### On the volume per atom and density of crystals that contain indium

For 14 crystals that contain indium, the volume per atom and density were calculated in SevenNet with SevenNet-l3i5, and the table collects the results.

| crystal | structure | volume per atom (Å³) | density (g/cm³) |
|---|---|---|---|
| Zr2InCo2 | P4/mbm | 17.33 | 8.0 |
| Zr2ZnInNi | Cmmm | 18.46 | 7.6 |
| GaInBi2 | P-4m2 | 36.54 | 6.8 |
| GaIn2Sb3 | P-3m1 | 27.56 | 6.7 |
| InNi2SbO6 | R3 | 11.49 | 6.5 |
| ScInN2 | R-3m | 12.34 | 6.3 |
| AlInCdO4 | Imma | 12.57 | 6.0 |
| InTe | I4/mcm | 33.92 | 5.9 |
| Y6ScInN8 | C2/m | 14.21 | 5.9 |
| In4SbAs3 | P3m1 | 31.25 | 5.4 |
| In4PClO4 | C2/m | 18.38 | 5.3 |
| Ga3InSbN3 | Cm | 19.11 | 5.3 |
| AlIn3As2P2 | R3m | 26.42 | 4.6 |
| AlIn3P4 | I-42m | 25.06 | 4.1 |

We saw no clear link between the volume per atom and the density of these crystals. For density in g/cm³, the mean atomic mass in u was divided by the volume per atom in Å³ and the result multiplied by 1.6605.

These calculations did not show whether all of these crystals can be made, and some exist only on paper.